Change in volume per atom and distance to the site's neighbours of arsenic-doped crystals that contain germanium

This table holds change in volume per atom and distance to the site's neighbours for 7 arsenic-doped crystals that contain germanium, each obtained from GFN1-xTB calculations run in tblite.

```
crystal    crystal structure                      defect  change in volume (%)  mean distance to neighbours (Å)
Ti4GeC3                P-43m  As-doped, cell of 32 atoms                  -2.0                           2.4415
Ge4Sn                    R3m  As-doped, cell of 30 atoms                  -1.2                           2.4892
Si5Ge3                  P3m1  As-doped, cell of 32 atoms                  -0.7                           2.4962
Si3Ge5Sn2                R3m  As-doped, cell of 30 atoms                  -0.5                           2.5426
Si6Ge5Sn                  Cm  As-doped, cell of 24 atoms                  -0.3                           2.5523
Ge3Sn2                    Cm  As-doped, cell of 30 atoms                   0.3                           2.5689
SiGe6                    R3m  As-doped, cell of 42 atoms                   0.4                           2.5749
```

Every crystal holds the same rank in distance to the site's neighbours as in change in volume per atom. Of all entries, As-doped SiGe6 reaches the largest change in volume per atom (0.4 %), while As-doped Ti4GeC3 has the smallest (-2.0 %).